Data set of shear modulus, effective hole mass, Poisson's ratio and Debye temperature for crystals of space group Pm-3m

The table below contains 13 crystals of space group Pm-3m. For each of them it gives the shear modulus, effective hole mass, Poisson's ratio and Debye temperature, which were calculated with PBEsol using Quantum ESPRESSO.

| crystal | shear modulus (GPa) | hole mass (mₑ) | Poisson's ratio | elastic Debye temperature (K) |
|---|---|---|---|---|
| RbK3H4 | 10.66 | 0.94 | 0.204 | 276.09 |
| Na4H3I | 12.30 | 1.28 | 0.231 | 285.88 |
| SrCa3Te4 | 24.40 | 0.30 | 0.242 | 238.60 |
| Ca3AsI3 | 20.63 | 0.31 | 0.243 | 229.94 |
| Sr3PbSe4 | 27.54 | 0.15 | 0.254 | 238.76 |
| Na4IF3 | 15.52 | 1.42 | 0.257 | 283.48 |
| KLi3Br4 | 13.10 | 0.92 | 0.260 | 230.56 |
| KLi3I4 | 10.26 | 0.71 | 0.264 | 173.30 |
| SrPb3Te4 | 23.04 | 0.12 | 0.272 | 180.01 |
| BaPb3Se4 | 24.87 | 0.14 | 0.283 | 195.51 |
| Cs4ClF3 | 8.80 | 1.75 | 0.307 | 153.84 |
| Cs3KF4 | 11.60 | 1.65 | 0.310 | 187.53 |
| KAg3Br4 | 10.81 | 0.63 | 0.371 | 158.74 |

The effective hole mass and the shear modulus tend to run in opposite directions here: a larger effective hole mass usually comes with a lower shear modulus. Not every pair follows the trend. Na4IF3, whose effective hole mass is larger than that of KLi3I4 (1.42 mₑ versus 0.71 mₑ), has a shear modulus of 15.52 GPa, which is higher than the 10.26 GPa found for KLi3I4. Among the crystals, 3 contain fluorine. Their mean effective hole mass is 1.61 mₑ, compared with 0.55 mₑ for the others.